The table lists the density and volume per atom of 10 crystals of the Cu3Au type, calculated with MACE-MPA-0 in MACE. The calculations do not produce the mean atomic mass. It comes directly from the chemical formula.

```
crystal  mean atomic mass (u)  density (g/cm³)  volume per atom (Å³)
MnBe3                   20.49             4.11                   8.3
AlIn3                   92.86             6.27                  24.6
TaZn3                   94.27            10.29                  15.2
Ni3Pb                   95.82            11.56                  13.8
Ru3Sb                  106.24            11.43                  15.4
CeSn3                  124.06             7.89                  26.1
CrIr3                  157.16            18.63                  14.0
CoPt3                  161.04            18.20                  14.7
AgIr3                  171.13            19.11                  14.9
AgAu3                  174.69            16.10                  18.0
```

We find no clear link between the density and the volume per atom in this set. Density is the mean atomic mass divided by the volume per atom. With the mass in u and the volume in Å³, multiplying by 1.6605 gives the density in g/cm³. Of all entries, CeSn3 reaches the largest volume per atom (26.1 Å³), while MnBe3 shows the smallest (8.3 Å³).